The following 10 films with (100) faces were calculated with HSEsol in VASP 6.6.1. The table gives their electron affinity, ionisation energy and minimum direct gap. All structures had previously been relaxed with PBEsol.

```
crystal           crystal structure                    film  electron affinity (eV)  ionisation energy (eV)  minimum direct gap (eV)
NaZnP(100)                   P4/nmm                   8.0 Å                     2.7                     4.1                     1.38
PaSbAs(100)                       –  9 Å, As at the surface                     4.0                     4.5                     0.56
Si2Sn(100)                 I4_1/amd         4.1 Å, H-capped                     3.2                     5.2                     2.00
In4SbPN2(100)                     –  8 Å, Sb at the surface                     4.0                     5.6                     1.68
Li3ICl2(100)                 I4/mmm                  11.6 Å                     1.7                     5.8                     4.16
GaInS2(100)                  Pmn2_1                   3.8 Å                     4.3                     6.2                     2.12
Zn3Hg3Se4S2(100)                  –  11 Å, S at the surface                     4.5                     6.3                     1.77
SnO2(100)                    rutile                  11.9 Å                     6.4                     9.3                     3.08
SiGeO4(100)                 P-42_1m                   8.6 Å                     5.0                     9.8                     4.88
SiO2(100)                    rutile                  18.9 Å                     3.5                    10.0                     6.47
```

The minimum direct gap mostly increases along with the ionisation energy, with some exceptions. The tendency does not hold for Zn3Hg3Se4S2(100) and Li3ICl2(100). Although Zn3Hg3Se4S2(100) has a higher ionisation energy (6.3 eV against 5.8 eV), its minimum direct gap is smaller (1.77 eV against 4.16 eV). SiO2(100) shows the highest ionisation energy in the table (10.0 eV). The lowest ionisation energy belongs to NaZnP(100) (4.1 eV).